Data for crystals of space group R3: calculated mean nearest-neighbour distance and density

This table collects calculated mean nearest-neighbour distance and density for 8 crystals of space group R3. The method throughout is SevenNet-0, and the program is SevenNet. Unlike the other columns, the mean atomic mass was not calculated but simply taken from the formula. Calculations of this kind do not show whether all of these crystals can be made. Some of them exist only on paper.

\begin{tabular}{lrrr}
\hline
crystal & mean nearest-neighbour distance (Å) & density (g/cm³) & mean atomic mass (u) \\
\hline
Ge5Sn3 & 2.60 & 5.768 & 90 \\
Co3RuSi4 & 2.34 & 7.069 & 49 \\
Y3GaO6 & 2.12 & 5.295 & 43 \\
Mg2Ge2N3Cl3 & 2.11 & 3.669 & 34 \\
Sc2FeBiO6 & 2.09 & 5.906 & 45 \\
AlFeBi2O6 & 2.01 & 8.280 & 60 \\
Ni3SO6 & 1.80 & 5.435 & 30 \\
NaTeH6O6F & 1.20 & 3.086 & 18 \\
\hline
\end{tabular}

As a rule, crystals with a higher mean atomic mass also have a higher density, though the tendency is not strict. Compare Ge5Sn3 with Co3RuSi4: the mean atomic mass of Ge5Sn3 is higher (90 u against 49 u), while its density is lower (5.768 g/cm³ against 7.069 g/cm³). This runs against the tendency. Ge5Sn3 has heavier atoms than Co3RuSi4 and is still less dense. The larger volume per atom of Ge5Sn3, 25.88 Å³ compared with 11.46 Å³, accounts for this, since density is mean atomic mass divided by volume per atom.